For this entry we calculated the minimum direct gaps of 21 crystals of three elements, using HSE06@PBE as implemented in GPAW 26.7.0. The crystal structures were relaxed beforehand with PBE+D3(BJ), not with the method used for these values. The mean atomic mass is not a calculated result. It follows directly from the formula.

| crystal | structure | minimum direct gap (eV) | mean atomic mass (u) |
|---|---|---|---|
| Rb5PH2 | P4/mmm | 1.0 | 58 |
| NbSe2Br2 | C2/m | 1.3 | 82 |
| WTeSe | Pnma | 1.3 | 130 |
| GeSbSe | Pnna | 1.3 | 91 |
| W2TeSe3 | Pmc2_1 | 1.4 | 122 |
| Mo3Se2S4 | P1 | 1.5 | 64 |
| Ga8Se5S3 | Cm | 1.8 | 66 |
| MgSn5O6 | Cm | 1.8 | 59 |
| ZnSnO2 | I4mm | 2.1 | 54 |
| Hf2Se3S | P-3m1 | 2.1 | 104 |
| AlPSe4 | I222 | 2.2 | 62 |
| ZnSn3O4 | Pmm2 | 2.3 | 61 |
| Al8Se7S | P3m1 | 2.9 | 50 |
| P4S3O3 | C2 | 3.3 | 27 |
| AlBiO3 | R3m | 4.0 | 57 |
| ZnI2O6 | P3 | 4.5 | 46 |
| MgZnBr4 | C2/m | 4.6 | 68 |
| ZnCdCl4 | P2/m | 5.0 | 53 |
| SrH4O3 | Pmc2_1 | 6.3 | 17 |
| LuYCl6 | C2 | 6.3 | 60 |
| AlHO2 | Pnma | 7.7 | 15 |

On the whole, the minimum direct gap goes down as the mean atomic mass goes up. Expect some exceptions. An exception to watch for is Hf2Se3S. Its mean atomic mass of 104 u is above the 58 u of Rb5PH2, and still its minimum direct gap (2.1 eV) is larger than that of Rb5PH2 (1.0 eV). For MgSn5O6 the mean atomic mass is 59 u and the minimum direct gap is 1.8 eV. For LuYCl6 the mean atomic mass is almost the same, 60 u, but the minimum direct gap is 6.3 eV. No crystal in the table has a minimum direct gap above that of AlHO2 (7.7 eV) or below that of Rb5PH2 (1.0 eV).